## Calculated change in volume per atom, substitution energy and distance to the site's neighbours for point defects in crystals that contain antimony

Below are the change in volume per atom, substitution energy and distance to the site's neighbours of 15 point defects in crystals that contain antimony, all computed with PET-MAD-S 1.6 using UPET.

| crystal | crystal structure | defect | change in volume (%) | substitution energy (eV) | mean distance to neighbours (Å) |
|---|---|---|---|---|---|
| In2SbN | P-4m2 | S-doped, cell of 32 atoms | 3.57 | -2.115 | 2.7415 |
| Ga3SbAs2 | P3m1 | S-doped, cell of 36 atoms | -1.27 | -0.581 | 2.5059 |
| GaIn2Sb3 | Imm2 | Se-doped, cell of 30 atoms | -0.47 | -0.289 | 2.7441 |
| MgNi2Sb | Heusler | Ge-doped, cell of 32 atoms | -1.53 | -0.212 | 2.5300 |
| PdSb | NiAs type | Pt-doped, cell of 32 atoms | 0.10 | 0.018 | 2.7816 |
| Ga4In2Sb3P3 | Pmm2 | Zn-doped, cell of 24 atoms | -0.71 | 0.258 | 2.5654 |
| PtSb2 | Pa-3 | Ga-doped, cell of 48 atoms | -0.65 | 0.316 | 2.6686 |
| In3Sb2P | P3m1 | Cd-doped, cell of 24 atoms | -0.63 | 0.497 | 2.6967 |
| In7Sb3As4 | C2 | Cd-doped, cell of 28 atoms | -0.35 | 0.598 | 2.6814 |
| Ga3SbAsP | P3m1 | Bi-doped, cell of 24 atoms | 0.87 | 0.654 | 2.6414 |
| ThSb2 | Cmme | Sn-doped, +1.5% biaxial strain in the (110) plane, cell of 24 atoms | 0.19 | 1.462 | 3.2973 |
| Al3InSb2AsP | Pmm2 | Si-doped, cell of 32 atoms | -0.01 | 1.566 | 2.4628 |
| Al6SbAs4P | P3m1 | Si-doped, cell of 48 atoms | 0.12 | 2.061 | 2.4047 |
| ZrHfSbAs | P6_3mc | Ta-doped, cell of 32 atoms | -0.95 | 2.158 | 2.7664 |
| Ba2AlSbO6 | Fm-3m | Cd-doped, cell of 40 atoms | 4.27 | 6.005 | 2.1436 |

In this table, substitution energy and distance to the site's neighbours show no clear relation. The largest distance to the site's neighbours belongs to Sn-doped ThSb2 at 3.2973 Å, the smallest distance to the site's neighbours to Cd-doped Ba2AlSbO6 at 2.1436 Å. Each defect is neutral, and its energy counts atoms as exchanged with the pure elements.